## Comparison of minimum direct gap and density across crystals that contain selenium

This table collects the minimum direct gap and density of 18 crystals that contain selenium. The values come from LDA calculations carried out in GPAW 26.7.0.

```
crystal      structure  minimum direct gap (eV)  density (g/cm³)
Mg2SeS            R-3m                    2.676            3.644
Al2SeS            P3m1                    2.275            3.077
BiSeCl            Pnma                    1.566            6.896
ZnSe          P4_2/mnm                    1.421            5.298
SiSeS             P3m1                    1.371            4.050
ZnGa2Se2S2        Cmm2                    1.308            4.778
W3MoSe7S          P3m1                    1.275            8.908
Mo2TeSe2S         P3m1                    0.890            7.142
SnPbTeSe          P3m1                    0.830            5.965
K2Se3           Cmc2_1                    0.712            3.873
Mg3ZnSe4        P4/mmm                    0.701            4.927
Na2Bi2Se3S        Imm2                    0.650            6.276
ZnCdSe2           P3m1                    0.624            5.774
MgHgSe2          P-4m2                    0.588            5.984
GaInTeSe          P3m1                    0.282            5.760
GaInSe2            R3m                    0.277            5.610
Sc2GeTe2Se2       Imm2                    0.158            5.556
ScInSe3       P6_3/mmc                    0.149            5.200
```

Knowing the density of a crystal in this table says little about its minimum direct gap.